### Crystals of space group P6_3mc and their effective hole mass, minimum optical phonon frequency and mean nearest-neighbour distance

Each row is one of 6 crystals of space group P6_3mc. The columns give the effective hole mass, minimum optical phonon frequency and mean nearest-neighbour distance. These are calculated values (PBE, CP2K).

```
crystal  hole mass (mₑ)  min. optical phonon at Γ (cm⁻¹)  mean nearest-neighbour distance (Å)
LiCSN             1.698                            30.61                                1.497
VInC2             0.446                            55.38                                1.966
ZnS               0.391                            31.59                                2.361
NbGaC2            0.719                            88.11                                2.036
TaGaC2            3.568                            69.18                                2.030
TaInC2            1.315                            47.24                                2.062
```

The minimum optical phonon frequency is highest for NbGaC2 (88.11 cm⁻¹) and lowest for LiCSN (30.61 cm⁻¹). We find no clear link between effective hole mass and minimum optical phonon frequency in this data.